### Copper vacancies in crystals that contain copper: outward shift of the neighbours, density of states near the Fermi level and defect formation energy

For 7 copper vacancies in crystals that contain copper, the outward shift of the neighbours, density of states near the Fermi level and defect formation energy were calculated with PBEsol using VASP 6.6.1, and the results are collected in the table below.

```
crystal    crystal structure                                                 defect  mean outward shift of neighbours (Å)  DOS within 0.4 eV of the Fermi level (states/eV per atom)  defect formation energy (eV)
AlCu3                   Pmmm   Cu vacancy (next to 4 Al and 8 Cu), cell of 31 atoms                                -0.025                                                        0.3                           0.8
Al2NiCuPt               P3m1                           Cu vacancy, cell of 29 atoms                                -0.049                                                        0.5                           1.0
Mg3Cu5                  C222             Cu vacancy (site 2 of 4), cell of 31 atoms                                -0.005                                                        0.3                           0.7
Cu3Au             Cu3Au type                           Cu vacancy, cell of 31 atoms                                -0.021                                                        0.3                           0.9
NiCu3                   Cmmm  Cu vacancy (next to 10 Cu and 2 Ni), cell of 31 atoms                                -0.030                                                        0.6                           1.3
SrCu2Sb2              P4/nmm             Cu vacancy (4-fold site), cell of 29 atoms                                -0.018                                                        0.3                           0.3
ZrCuSiAs              P4/nmm                           Cu vacancy, cell of 31 atoms                                -0.047                                                        0.2                           0.1
```

The defect formation energy and the density of states near the Fermi level tend to increase together: crystals with a higher defect formation energy mostly show a higher density of states near the Fermi level.

The defect energies refer to neutral defects, with atoms exchanged with the pure elements.